In this section we look at 6 point defects in crystals that contain sulfur, whose maximum gap near the Fermi level and maximum shift of a host atom were calculated with PBE+D4 in CP2K 2026.2 and are given in the table below.

| crystal | crystal structure | defect | max. gap near the Fermi level (eV) | max. shift of a host atom (Å) |
|---|---|---|---|---|
| Cd8Te6SeS | Pmm2 | Cd vacancy (next to 1 Se and 3 Te), cell of 31 atoms | 0.66 | 0.42 |
| Cd5HgTe3S3 | Pm | Cd vacancy (site 2 of 5), cell of 23 atoms | 0.35 | 1.26 |
| Cd2TeS | R3m | Te interstitial, cell of 29 atoms | 0.38 | 2.77 |
| Cd4Te2SeS | R3m | Se vacancy, cell of 31 atoms | 0.38 | 0.99 |
| InSb3S6 | R3m | S vacancy (site 1 of 6), cell of 29 atoms | 0.32 | 0.15 |
| RbLuS2 | R-3m | Rb interstitial, cell of 29 atoms | 2.28 | 0.64 |

The maximum shift of a host atom is largest for the Te interstitial in Cd2TeS, where it reaches 2.77 Å, and smallest for the S vacancy in InSb3S6, where it comes to 0.15 Å. For these crystals, knowing the maximum shift of a host atom tells us little about the maximum gap near the Fermi level, since the two are not clearly related here.